### Computed substitution energy and distance to the site's neighbours, gallium-doped crystals

The table gives substitution energy and distance to the site's neighbours for 18 gallium-doped crystals, calculated with MACE-MPA-0 in MACE 0.3.16.

```
crystal      crystal structure                                                                defect  substitution energy (eV)  mean distance to neighbours (Å)
ZrTiP2Cl2                    –                                     Ga-doped, sheet, cell of 36 atoms                       0.8                             3.04
Ag3Au               Cu3Au type                                            Ga-doped, cell of 32 atoms                       0.1                             2.93
Li                         hcp                                            Ga-doped, cell of 72 atoms                      −0.8                             2.90
Ta2Al5Ag                P4/mmm                                            Ga-doped, cell of 32 atoms                       0.2                             2.85
CuAuSnBi                  P3m1                                            Ga-doped, cell of 36 atoms                       0.2                             2.78
CuAgHgGeTe4                I-4                                            Ga-doped, cell of 40 atoms                      −0.2                             2.74
Mg3CdTe3Se                Pmm2                                            Ga-doped, cell of 32 atoms                       1.8                             2.74
BeAu                     P2_13                                            Ga-doped, cell of 32 atoms                       0.5                             2.62
Fe7Co                    Im-3m                                            Ga-doped, cell of 32 atoms                      −0.4                             2.53
MgSnAs2                  I-42d                                            Ga-doped, cell of 32 atoms                      −0.4                             2.50
CoNi3Si8                 Pm-3m                                            Ga-doped, cell of 24 atoms                       0.0                             2.40
Si7Ge                     Amm2                                            Ga-doped, cell of 32 atoms                       0.3                             2.39
NiSi3P4                   Fmm2  Ga-doped, +0.75% biaxial strain in the (110) plane, cell of 32 atoms                      −0.6                             2.35
Si5SnC6                   P3m1                                            Ga-doped, cell of 36 atoms                       1.3                             2.05
RuO2                  P4_2/mnm                                            Ga-doped, cell of 24 atoms                      −1.2                             2.02
Si2SnO6                     C2                                            Ga-doped, cell of 36 atoms                       0.4                             1.84
Y2Si2O7                   C2/m                                            Ga-doped, cell of 33 atoms                       4.4                             1.84
SiO2                  P4_12_12                                            Ga-doped, cell of 24 atoms                       4.7                             1.83
```

There is no clear relation between the distance to the site's neighbours and the substitution energy in this table. At the top of the range in substitution energy stands Ga-doped SiO2, with 4.7 eV. At the bottom stands Ga-doped RuO2, with −1.2 eV.